**Crystals of space group P3m1: net spin moments per atom**

The values in the table are computed ones: the net spin moments per atom of 7 crystals of space group P3m1, from vdW-DF-C09 runs in SIESTA. Before these calculations, the structures had already been relaxed with PBE+D3(BJ). The mean atomic mass is included for reference and is simply worked out from the formula of each crystal.

```
crystal    mean atomic mass (u)  net moment per atom (μB)
V2SeS3                     46.2                      0.24
V2Se3S                     61.8                      0.25
VReTeS3                    76.8                      0.11
NbReSe2S2                  83.5                      0.00
TaReSeS3                   90.4                      0.02
ReWSeS3                    90.9                      0.06
TaReSe2S2                  98.2                      0.02
```

- Crystals with a higher mean atomic mass tend to have a smaller net spin moment per atom, though this is not a strict rule.
- The tendency does not hold for ReWSeS3 and NbReSe2S2. The mean atomic mass of ReWSeS3 is higher, 90.9 u compared with 83.5 u, but its net spin moment per atom, 0.06 μB, is larger than that of NbReSe2S2, 0.00 μB.
- The largest net spin moment per atom belongs to V2Se3S (0.25 μB), the smallest net spin moment per atom to NbReSe2S2 (0.00 μB).